# Crystals of two elements: band gaps

For 16 crystals of two elements, we calculated the band gaps with RS-DDH in VASP, and the results are collected in the table below. Each structure had been relaxed with r2SCAN before the present calculations. From the formula alone, the mean atomic mass is fixed, so it is not a computed result.

```
crystal             band gap (eV)  mean atomic mass (u)
AlSb (P4_2/mnm)              1.23                  74.4
CdTe (zinc blende)           1.30                 120.0
Cu2O (Pn-3m)                 1.58                  47.7
MgSe (rock salt)             2.78                  51.6
TeO3 (R-3c)                  3.25                  43.9
GeN2 (Pa-3)                  3.82                  33.5
HfO2 (Pnma)                  5.15                  70.2
SrO (rock salt)              5.55                  51.8
AlN (P4_2/mnm)               5.78                  20.5
CaO (rock salt)              6.13                  28.0
TiO2 (Fd-3m)                 6.35                  26.6
HfO2 (Pca2_1)                6.35                  70.2
ZrO2 (C2/m)                  6.80                  41.1
GeO2 (Fd-3m)                 7.66                  34.9
SiO2 (P6_222)                9.99                  20.0
SiO2 (P3_221)               10.13                  20.0
```

Crystals with a higher mean atomic mass tend to have a smaller band gap. For HfO2 (Pca2_1) and GeN2, the trend does not hold: the mean atomic mass is 70.2 u for HfO2 (Pca2_1) and 33.5 u for GeN2, whereas the band gap is 6.35 eV and 3.82 eV, respectively, so the band gap of HfO2 (Pca2_1) is larger. The band gap ranges from 1.23 eV for AlSb to 10.13 eV for SiO2 (P3_221).